**Band gap and density for crystals of three elements**

We start from a table of 6 crystals of three elements. For each one it gives the band gap and density, as calculated with SCAN in VASP 6.6.1.

\begin{tabular}{lrrr}
\hline
crystal & structure & band gap (eV) & density (g/cm³) \\
\hline
LiScO2 & I4\_1/amd & 4.503 & 3.45 \\
HfSnO4 & Cc & 4.400 & 3.46 \\
LiNbO3 & Cmcm & 3.586 & 3.48 \\
GaIn3P4 & Pm & 0.999 & 4.63 \\
Hf3Nb2S10 & I4/mmm & 0.000 & 6.01 \\
WSiC2 & P6\_3mc & 0.000 & 8.49 \\
\hline
\end{tabular}

Of the crystals in the table, WSiC2 has the highest density, 8.49 g/cm³, and LiScO2 the lowest, 3.45 g/cm³. Here the density and the band gap tend to move in opposite directions.